Listed here are 11 crystals that contain indium together with their band gaps. The calculations used PBE as implemented in VASP. The crystal structures were relaxed beforehand with PBEsol. Unlike the other columns, the mean atomic mass needs no calculation beyond the formula.

| crystal | structure | mean atomic mass (u) | band gap (eV) |
|---|---|---|---|
| In2CuAu4Sn | Pmm2 | 149.97 | 0.000 |
| InFe3Ir4 | Pmmm | 131.40 | 0.000 |
| AlIn4Sb2P3 | Cm | 82.27 | 0.000 |
| GaIn2As2P | Cm | 80.03 | 0.191 |
| In2CS | P3m1 | 68.43 | 0.000 |
| InFe3Co4 | Pmmm | 64.76 | 0.000 |
| AlInP2 | R3m | 50.94 | 1.380 |
| GaInO3 | R3c | 46.51 | 1.780 |
| InGaZnO4 | R3m | 44.85 | 1.269 |
| InAlN2 | P3m1 | 42.45 | 0.998 |
| Sc3InN4 | C2/c | 38.21 | 1.052 |

As a rule, the entries with a higher mean atomic mass are those with a smaller band gap. AlInP2 and InAlN2 go against this: AlInP2 has the higher mean atomic mass of the two (50.94 u against 42.45 u), yet its band gap is larger, 1.380 eV against 0.998 eV. Another case runs against the tendency. The mean atomic mass of GaInO3 (46.51 u) is higher than that of Sc3InN4 (38.21 u), whereas the band gap of GaInO3 (1.780 eV) is larger than the band gap of Sc3InN4 (1.052 eV).